Computed values of mean nearest-neighbour distance and density for crystals of space group Cm

The table lists the mean nearest-neighbour distance and density of 10 crystals of space group Cm, as calculated with MACE-MPA-0 in MACE. The column of mean atomic masses is taken from the formulas and does not stem from the calculations.

```json
[
  {"crystal": "Cd4Te3Se", "mean nearest-neighbour distance (Å)": 2.793, "density (g/cm³)": 5.39, "mean atomic mass (u)": 113.9},
  {"crystal": "Al2GaSb3", "mean nearest-neighbour distance (Å)": 2.685, "density (g/cm³)": 4.53, "mean atomic mass (u)": 81.5},
  {"crystal": "Ga4SbAs3", "mean nearest-neighbour distance (Å)": 2.514, "density (g/cm³)": 5.14, "mean atomic mass (u)": 78.2},
  {"crystal": "FeCo5", "mean nearest-neighbour distance (Å)": 2.471, "density (g/cm³)": 8.74, "mean atomic mass (u)": 58.4},
  {"crystal": "Pt2SiGe", "mean nearest-neighbour distance (Å)": 2.458, "density (g/cm³)": 12.76, "mean atomic mass (u)": 122.7},
  {"crystal": "Ga2AsP", "mean nearest-neighbour distance (Å)": 2.411, "density (g/cm³)": 4.57, "mean atomic mass (u)": 61.3},
  {"crystal": "Si9Sn", "mean nearest-neighbour distance (Å)": 2.389, "density (g/cm³)": 2.83, "mean atomic mass (u)": 37.1},
  {"crystal": "AlGa2P3", "mean nearest-neighbour distance (Å)": 2.384, "density (g/cm³)": 3.42, "mean atomic mass (u)": 43.2},
  {"crystal": "Sc3Al3In2N8", "mean nearest-neighbour distance (Å)": 2.096, "density (g/cm³)": 5.36, "mean atomic mass (u)": 34.8},
  {"crystal": "LuScGa2O6", "mean nearest-neighbour distance (Å)": 1.967, "density (g/cm³)": 6.21, "mean atomic mass (u)": 45.5}
]
```

The largest mean nearest-neighbour distance in the table is found for Cd4Te3Se (2.793 Å), the smallest for LuScGa2O6 (1.967 Å). Crystals with a larger mean nearest-neighbour distance tend to have a higher mean atomic mass as well. This tendency is not followed by Al2GaSb3 and Pt2SiGe. Although Al2GaSb3 has the larger mean nearest-neighbour distance (2.685 Å against 2.458 Å), its mean atomic mass is lower (81.5 u against 122.7 u).